## Computed mean nearest-neighbour distances of crystals of space group R32

The following table gives the mean nearest-neighbour distances for 9 crystals of space group R32. These values come from PBEsol calculations carried out in GPAW. No calculation enters the mean atomic mass, which is fixed by the chemical formula.

```
crystal	mean atomic mass (u)	mean nearest-neighbour distance (Å)
Nb3V3Si2	61.0	2.5028
Co5Mo3	72.8	2.3450
W2MoN3	84.3	2.1694
SnPbO3	74.8	2.1541
TaNb5C6	59.8	2.1191
Y2ZrPbO6	57.2	2.1053
PbTiO3	60.6	2.0441
ZnSnO3	46.4	2.0287
LaAl2InO6	40.4	1.9744
```

A larger mean nearest-neighbour distance is, in most cases, accompanied by a higher mean atomic mass. The trend does not hold for Nb3V3Si2 and W2MoN3. Although the mean nearest-neighbour distance of Nb3V3Si2 is larger (2.5028 Å compared with 2.1694 Å), its mean atomic mass is lower, at 61.0 u against 84.3 u. Values of the mean nearest-neighbour distance lie between 1.9744 Å, for LaAl2InO6, and 2.5028 Å, for Nb3V3Si2.